Each of the 14 tellurium-doped crystals in the table was calculated with PBE in VASP, and the columns give the maximum atomic spin moment and maximum gap near the Fermi level that came out.

| crystal | crystal structure | defect | max. spin moment of an atom (μB) | max. gap near the Fermi level (eV) |
|---|---|---|---|---|
| K4NaCl5 | R-3m | Te-doped, cell of 30 atoms | 0.432 | 3.0 |
| MgCl2 | P4_2/mnm | Te-doped, −1% biaxial strain in the (001) plane, cell of 24 atoms | 0.457 | 2.4 |
| CaHCl | P6_3/mmc | Te-doped, cell of 24 atoms | 0.307 | 3.2 |
| LaClO | P4/nmm | Te-doped, cell of 24 atoms | 0.375 | 3.0 |
| MnZn5Se6 | Pmm2 | Te-doped, cell of 24 atoms | 4.233 | 0.3 |
| BaSrCa2N2Cl2 | R3m | Te-doped, cell of 32 atoms | 0.125 | 1.8 |
| KI | rock salt | Te-doped, cell of 32 atoms | 0.410 | 3.1 |
| LiI | wurtzite | Te-doped, cell of 36 atoms | 0.403 | 3.2 |
| LiCl | wurtzite | Te-doped, cell of 48 atoms | 0.418 | 3.8 |
| Li4BrCl3 | Cmmm | Te-doped, cell of 32 atoms | 0.395 | 3.7 |
| K4I3Cl | Pm-3m | Te-doped, cell of 32 atoms | 0.416 | 2.7 |
| LiBr | I4/mmm | Te-doped, +2% biaxial strain in the (001) plane, cell of 32 atoms | 0.377 | 3.6 |
| K2IBr | P4/mmm | Te-doped, cell of 32 atoms | 0.356 | 2.4 |
| CsRb3ICl3 | Pm-3m | Te-doped, cell of 32 atoms | 0.419 | 3.4 |

Sorted from the largest maximum atomic spin moment to the smallest maximum atomic spin moment, the list starts with Te-doped MnZn5Se6 at 4.233 μB and ends with Te-doped BaSrCa2N2Cl2 at 0.125 μB. For this set of crystals there is no obvious connection between the maximum atomic spin moment and the maximum gap near the Fermi level.